Calculated with TPSS in VASP, the maximum atomic spin moments of 9 crystals that contain iron are collected in the table below. All geometries come from an earlier relaxation with PBE. Mean atomic mass in the table comes from the chemical formula, not from the calculations.

| crystal | structure | mean atomic mass (u) | max. spin moment of an atom (μB) |
|---|---|---|---|
| FeCoB2 | Pmn2_1 | 34.1 | 1.325 |
| FeCo | Imma | 57.4 | 2.679 |
| Fe2CoNiB4 | Pm | 34.1 | 0.957 |
| FeCoPd | P3m1 | 73.7 | 2.848 |
| LaFe2BiO6 | R3 | 55.6 | 1.277 |
| La2AlFeO6 | P4/mmm | 45.7 | 2.109 |
| Fe2Ni | P-3m1 | 56.8 | 2.564 |
| NbFe6Ge6 | P6/mmm | 66.4 | 2.119 |
| FeCo | Cmmm | 57.4 | 2.605 |

Where mean atomic mass is higher, maximum atomic spin moment is usually larger too. Against the tendency, NbFe6Ge6 shows a higher mean atomic mass than FeCo (Imma) (66.4 u vs. 57.4 u), while its maximum atomic spin moment is smaller (2.119 μB vs. 2.679 μB). Of all entries, FeCoPd has the largest maximum atomic spin moment at 2.848 μB, while Fe2CoNiB4 has the smallest at 0.957 μB.